The 6 crystals that contain niobium in the table were treated with MS2 in VASP, and their maximum atomic spin moment, degree of spin polarisation near the Fermi level and density of states near the Fermi level are given as calculated. Structural relaxation preceded these calculations and used PBE. The mean atomic mass requires no calculation, since the formula alone fixes it.

| crystal | structure | mean atomic mass (u) | max. spin moment of an atom (μB) | degree of spin polarisation (%) | DOS within 0.2 eV of the Fermi level (states/eV per atom) |
|---|---|---|---|---|---|
| Nb2Co3Ag | R-3m | 78.4 | 1.53 | 12.9 | 1.018 |
| Nb2Ni3Ag | R-3m | 78.3 | 0.60 | 27.1 | 0.885 |
| TiNbPb2O6 | P4/mmm | 65.1 | 0.39 | 26.0 | 0.248 |
| NbV2Zn | Ama2 | 65.0 | 0.96 | 9.8 | 0.965 |
| NbCrN2 | P3m1 | 43.2 | 1.91 | 6.9 | 0.510 |
| ZrTiNbO6 | P3m1 | 36.4 | 0.62 | 100.0 | 0.438 |

Crystals with a higher degree of spin polarisation near the Fermi level tend to have a smaller maximum atomic spin moment. One departure from this trend concerns ZrTiNbO6 and TiNbPb2O6. Although the degree of spin polarisation near the Fermi level of ZrTiNbO6 is higher (100.0 % versus 26.0 %), its maximum atomic spin moment is larger (0.62 μB versus 0.39 μB). NbCrN2 has the largest maximum atomic spin moment in the table, at 1.91 μB, and TiNbPb2O6 the smallest, at 0.39 μB.